Calculated defect formation energy and outward shift of the neighbours of chromium vacancies

Calculations with PET-OMat-S in UPET gave the defect formation energy and outward shift of the neighbours of 14 chromium vacancies. These values are collected in the table.

| crystal | crystal structure | defect | defect formation energy (eV) | mean outward shift of neighbours (Å) |
|---|---|---|---|---|
| HfNbCrN3 | P3m1 | Cr vacancy, cell of 23 atoms | −0.11 | 0.07 |
| TiCrN2 | P4/mmm | Cr vacancy, cell of 31 atoms | 0.10 | 0.06 |
| Ti3CrN4 | P4/mmm | Cr vacancy, cell of 31 atoms | 0.12 | 0.06 |
| CrSb2 | I4/mcm | Cr vacancy, cell of 23 atoms | 0.16 | 0.03 |
| CrN | I4/mmm | Cr vacancy, cell of 31 atoms | 0.89 | 0.07 |
| CrAlMo | I4mm | Cr vacancy, cell of 26 atoms | 1.77 | −0.01 |
| Cr2GaC | P6_3/mmc | Cr vacancy, cell of 31 atoms | 1.78 | −0.06 |
| Cr2AlC | P6_3/mmc | Cr vacancy, cell of 31 atoms | 2.06 | −0.07 |
| Cr4AlCuSe8 | F-43m | Cr vacancy, cell of 27 atoms | 2.23 | 0.02 |
| NbCrN | P4/nmm | Cr vacancy, cell of 23 atoms | 2.27 | 0.03 |
| Cr2MoSi6 | C222 | Cr vacancy, cell of 35 atoms | 2.57 | −0.04 |
| ZnCr2Se4 | spinel | Cr vacancy, cell of 27 atoms | 2.70 | 0.03 |
| Cr2CdSe4 | spinel | Cr vacancy, cell of 27 atoms | 2.82 | 0.09 |
| CrMoC2 | P-3m1 | Cr vacancy, cell of 35 atoms | 4.32 | 0.05 |

The defect formation energy ranges from −0.11 eV for the Cr vacancy in HfNbCrN3 to 4.32 eV for the Cr vacancy in CrMoC2. The table shows no clear relation between the defect formation energy and the outward shift of the neighbours. Averaged over the 5 crystals that contain nitrogen, the defect formation energy is 0.65 eV. Averaged over the others, it is 2.27 eV.

Defect energies refer to exchange of atoms with the pure elements. The defects are neutral.